## Maximum atomic spin moment and band gap of single layers

PBE+U calculations in GPAW gave the maximum atomic spin moment and band gap listed here for 9 single layers. Each structure was first relaxed with PBEsol.

```json
[
  {"crystal": "FeClO", "max. spin moment of an atom (μB)": 4.18, "band gap (eV)": 1.2},
  {"crystal": "GaFeCl2O2", "max. spin moment of an atom (μB)": 4.12, "band gap (eV)": 2.5},
  {"crystal": "GaFeBr2O2", "max. spin moment of an atom (μB)": 4.09, "band gap (eV)": 2.0},
  {"crystal": "GaFeI2O2", "max. spin moment of an atom (μB)": 4.03, "band gap (eV)": 0.8},
  {"crystal": "FeCoO4", "max. spin moment of an atom (μB)": 3.69, "band gap (eV)": 0.0},
  {"crystal": "CrFeO4", "max. spin moment of an atom (μB)": 3.45, "band gap (eV)": 0.0},
  {"crystal": "VClO", "max. spin moment of an atom (μB)": 1.85, "band gap (eV)": 2.2},
  {"crystal": "NiO", "max. spin moment of an atom (μB)": 1.79, "band gap (eV)": 1.0},
  {"crystal": "CuF2", "max. spin moment of an atom (μB)": 0.82, "band gap (eV)": 3.5}
]
```

The largest maximum atomic spin moment belongs to FeClO (4.18 μB), the smallest to CuF2 (0.82 μB). These data show no clear trend of maximum atomic spin moment with band gap. The 6 crystals that contain iron have a mean maximum atomic spin moment of 3.93 μB, the others one of 1.49 μB.